### Calculated maximum atomic spin moment, outward shift of the neighbours and gap between filled and empty levels of tantalum vacancies in crystals that contain oxygen

Calculations with PBEsol in the unnamed code gave the maximum atomic spin moment, outward shift of the neighbours and gap between filled and empty levels of the 8 tantalum vacancies in crystals that contain oxygen in this table.

```
crystal   crystal structure                                      defect  max. spin moment of an atom (μB)  mean outward shift of neighbours (Å)  gap between filled and empty levels (eV)
LaYTa2O8                 C2  Ta vacancy (site 1 of 2), cell of 23 atoms                               0.3                                 -0.51                                      0.51
SrTa2O6              P4/mmm                Ta vacancy, cell of 35 atoms                               0.3                                 -0.28                                      0.86
KTaO3      cubic perovskite                Ta vacancy, cell of 39 atoms                               0.5                                  0.10                                      0.00
SrTaNO2                C2/m  Ta vacancy (site 2 of 3), cell of 39 atoms                               0.8                                  0.13                                      0.00
TaAlO4                 P2/c                Ta vacancy, cell of 23 atoms                               0.7                                  0.14                                      0.00
MgTa2O6              Pmn2_1                Ta vacancy, cell of 35 atoms                               0.9                                  0.17                                      0.24
ScHfTaO6             P4_2nm                Ta vacancy, cell of 35 atoms                               0.9                                  0.29                                      0.15
ScZrTaO6             P4_2nm                Ta vacancy, cell of 35 atoms                               1.0                                  0.31                                      0.21
```

Where the maximum atomic spin moment is larger, the outward shift of the neighbours tends to be larger as well. The Ta vacancy in SrTaNO2 breaks this tendency: its maximum atomic spin moment is larger than that of the Ta vacancy in TaAlO4 (0.8 μB against 0.7 μB), yet its outward shift of the neighbours is smaller (0.13 Å against 0.14 Å).